For 7 crystals of space group I-4 I ran r2SCAN calculations in VASP. The table gives the resulting formation energy, effective electron mass, minimum direct gap and density.

| crystal | formation energy (eV/atom) | electron mass (mₑ) | minimum direct gap (eV) | density (g/cm³) |
|---|---|---|---|---|
| YHf2TaO8 | -3.69 | 1.91 | 4.5 | 9.076 |
| ZrGe5Pb4 | 0.26 | 0.41 | 0.4 | 6.778 |
| AlIn2BN4 | -0.61 | 0.23 | 1.9 | 6.009 |
| Zn2InPN4 | -0.46 | 0.26 | 2.3 | 5.976 |
| CaGa2Se4 | -1.13 | 0.28 | 2.8 | 4.399 |
| Al4As2PN | -0.78 | 0.24 | 1.3 | 3.434 |
| GeCS4 | 0.06 | 0.94 | 2.5 | 2.975 |

The density is highest for YHf2TaO8, with 9.076 g/cm³, and lowest for GeCS4, with 2.975 g/cm³. Sorting by density gives no clear order in the effective electron mass.